**Results for crystals that contain oxygen: band gap, net spin moment per atom and formation energy**

Each of the 10 crystals that contain oxygen in the table has been treated with r2SCAN in VASP, and the band gap, net spin moment per atom and formation energy given there are the results of these calculations.

<table>
<tr><th>crystal</th><th>structure</th><th>band gap (eV)</th><th>net moment per atom (μB)</th><th>formation energy (eV/atom)</th></tr>
<tr><td>TiTaO4</td><td>I-4m2</td><td>0.0</td><td>0.14</td><td>-3.13</td></tr>
<tr><td>VWO4</td><td>Pmn2_1</td><td>0.0</td><td>0.36</td><td>-2.26</td></tr>
<tr><td>LaAl2FeO6</td><td>Fm-3m</td><td>0.0</td><td>0.50</td><td>-2.73</td></tr>
<tr><td>ZnCuO2</td><td>I-42d</td><td>0.0</td><td>0.25</td><td>-1.06</td></tr>
<tr><td>Sr2FeO3</td><td>Immm</td><td>0.2</td><td>0.67</td><td>-2.51</td></tr>
<tr><td>SrTi2B2O7</td><td>R32</td><td>0.4</td><td>0.17</td><td>-2.87</td></tr>
<tr><td>Ti2NbVO8</td><td>Cm</td><td>0.5</td><td>0.17</td><td>-3.10</td></tr>
<tr><td>Hf2TiMoO8</td><td>Pmm2</td><td>1.0</td><td>0.17</td><td>-3.21</td></tr>
<tr><td>TiCo2SnO6</td><td>R3</td><td>1.2</td><td>0.60</td><td>-2.01</td></tr>
<tr><td>Sr3Mn2O8</td><td>R-3m</td><td>1.6</td><td>0.31</td><td>-2.56</td></tr>
</table>

Of the crystals listed, ZnCuO2 has the highest formation energy, at -1.06 eV/atom, and Hf2TiMoO8 the lowest, at -3.21 eV/atom. The table shows a general tendency for the formation energy to rise with the net spin moment per atom, even if individual crystals depart from it. Counter to this trend, the net spin moment per atom of LaAl2FeO6 (0.50 μB) is larger than that of ZnCuO2 (0.25 μB), and yet the formation energy of LaAl2FeO6 (-2.73 eV/atom) is lower than that of ZnCuO2 (-1.06 eV/atom). Of the crystals listed, 5 contain titanium. Their mean formation energy is -2.86 eV/atom, against -2.22 eV/atom for the remainder.